For 8 crystals that contain niobium, the density, volume per atom and formation energy were calculated with AM05 in VASP 6.6.1 and collected in the table below.

| crystal | structure | density (g/cm³) | volume per atom (Å³) | formation energy (eV/atom) |
|---|---|---|---|---|
| HfNb3 | P4/mmm | 10.23 | 18.56 | 0.0310 |
| Nb6GaPt | Pm-3 | 10.06 | 16.96 | -0.3168 |
| Nb2AsP | Imm2 | 7.40 | 16.37 | -0.9041 |
| Nb2AsP | Cm | 7.40 | 16.36 | -0.9077 |
| TaNbRu2 | P4/mmm | 12.76 | 15.48 | -0.2504 |
| NbP | NiAs type | 6.68 | 15.39 | -1.0501 |
| TiNbPC | P4/mmm | 5.93 | 12.87 | -0.5872 |
| TaNb2C3 | R32 | 9.78 | 11.39 | -0.1509 |

- The density ranged from 5.93 g/cm³ for TiNbPC to 12.76 g/cm³ for TaNbRu2.
- The crystals with the higher formation energy generally also had the higher density.
- Compared with Nb2AsP (Cm), TiNbPC had a higher formation energy, -0.5872 eV/atom against -0.9077 eV/atom, but a lower density, 5.93 g/cm³ against 7.40 g/cm³, contrary to the tendency.
- Taken separately, the 4 crystals that contain phosphorus averaged 6.85 g/cm³ in density, while the others averaged 10.71 g/cm³.